## Calculated effective electron mass and band gap for crystals that contain aluminium

This entry collects effective electron mass and band gap of 12 crystals that contain aluminium. We calculated everything with PBE, using Quantum ESPRESSO.

```
crystal	structure	electron mass (mₑ)	band gap (eV)
ScAl3O6	P-3m1	2.0	4.154
BaTiAlBO6	R3	2.1	3.855
YScAl2O6	P-3m1	0.4	3.830
AlAsO4	P3_221	0.5	3.828
RbAlO2	Pna2_1	0.4	3.758
SrAlInS4	Ama2	0.4	2.720
Al5InN6	Pm	0.3	2.208
AlGaS3	R3c	0.2	1.379
Al5Ga2As5P2	R3m	0.1	1.129
Al3In2As3P2	R3m	0.1	0.729
AlGa2TlP4	Pm	0.1	0.691
Al5P4N	Imm2	0.5	0.619
```

In most cases the crystal with the larger effective electron mass also has the larger band gap. Al5P4N and Al5InN6 don't fit this. The effective electron mass of Al5P4N is larger (0.5 mₑ vs. 0.3 mₑ), but its band gap of 0.619 eV is smaller than the 2.208 eV of Al5InN6. Splitting the table: the 5 crystals that contain oxygen average 3.885 eV in band gap, the rest 1.354 eV. The band gap of ScAl3O6 is largest in the table at 4.154 eV, while that of Al5P4N is smallest at 0.619 eV.